## Table of band gaps for crystals that contain zinc

Below are the band gaps of 7 crystals that contain zinc. None of these numbers are measured. They come from r2SCAN+D3(BJ) calculations done in GPAW. Before these calculations, the structures had been relaxed with a different method, PBE. Keep in mind that the average atomic mass is simply worked out from the formula and involves no calculation of the crystal.

| crystal | mean atomic mass (u) | band gap (eV) |
|---|---|---|
| ZnSiN2 (Pna2_1) | 30.4 | 3.719 |
| MgZnO2 (P4/mmm) | 30.4 | 2.117 |
| ZnO (P4_2/mnm) | 40.7 | 1.142 |
| ZnO (rock salt) | 40.7 | 1.325 |
| ZnCdO2 (Pmc2_1) | 52.4 | 0.427 |
| MgZn2CdSe4 (P-42m) | 72.9 | 1.767 |
| ZnCdTe2 (R3m) | 108.2 | 1.112 |

If you compare mean atomic masses and band gaps, the crystals with the higher mean atomic masses mostly have the smaller band gaps. The trend does not hold everywhere. MgZn2CdSe4 has a higher mean atomic mass than ZnO (P4_2/mnm) (72.9 u vs. 40.7 u), and still its band gap (1.767 eV) is larger than that of ZnO (P4_2/mnm) (1.142 eV). The mean band gap is 1.102 eV for the 3 crystals that contain cadmium and 2.076 eV for all the others. Looking at the band gap, the range runs from 0.427 eV for ZnCdO2 up to 3.719 eV for ZnSiN2.